### The maximum atomic spin moment and gap between filled and empty levels of point defects in crystals that contain zirconium

Calculations with PBEsol in VASP provide the maximum atomic spin moment and gap between filled and empty levels of 8 point defects in crystals that contain zirconium, which are set out in the table below.

```
crystal    crystal structure                              defect  max. spin moment of an atom (μB)  gap between filled and empty levels (eV)
K2ZrSb2S6                P-3  S-on-Sb antisite, cell of 33 atoms                             0.172                                     0.289
Li8ZrO6                  R-3                             16.7% N                             0.503                                     0.253
ZrHfO4                P2_1/m          In-doped, cell of 24 atoms                             0.379                                     0.189
ZrHfGe2O8                I-4           F-doped, cell of 24 atoms                             0.324                                     0.145
ZrHf2TiO8                 Pm          Ta-doped, cell of 24 atoms                             0.485                                     0.000
Zr2HfTiO8              P-42m           Y-doped, cell of 24 atoms                             0.079                                     0.000
ZrHfN2Cl2                  –   Se-doped, sheet, cell of 24 atoms                             0.307                                     0.000
Li2ZrWO6                  R3           V-doped, cell of 40 atoms                             0.190                                     0.000
```

The 5 crystals that contain hafnium have a mean gap between filled and empty levels of 0.067 eV, while the remaining ones have a mean of 0.181 eV. The gap between filled and empty levels offers little guidance as to the maximum atomic spin moment here, since the two show no clear connection across the table.